**Band gap, electron affinity and ionisation energy for films with (010) faces**

Below are 7 films with (010) faces with their band gap, electron affinity and ionisation energy. All values come from BLYP calculations run in SIESTA. Structure relaxation was done earlier, with r2SCAN.

```
crystal,crystal structure,film,band gap (eV),electron affinity (eV),ionisation energy (eV)
TaInO4(010),P2/c,11.6 Å,3.1,3.58,6.7
TiO2(010),Pbca,13.8 Å,2.3,5.16,7.5
NaNO2(010),Imm2,8.1 Å,1.8,4.04,5.8
BiSI(010),Pnma,6.3 Å,1.4,3.65,5.1
Ta2O5(010),Cmmm,19.5 Å,0.9,4.23,5.1
In2O3(010),Pbcn,8.3 Å,0.4,5.62,6.0
Au2O3(010),Fdd2,6.4 Å,0.2,6.15,6.3
```

- The electron affinity mostly runs against the band gap. A crystal whose band gap is larger usually has a smaller electron affinity.
- The tendency does not hold for TiO2(010) and BiSI(010). With a band gap of 2.3 eV against 1.4 eV, TiO2(010) still has an electron affinity of 5.16 eV, which is larger than the 3.65 eV of BiSI(010).
- At the two ends of the electron affinity range are Au2O3(010), with 6.15 eV, and TaInO4(010), with 3.58 eV.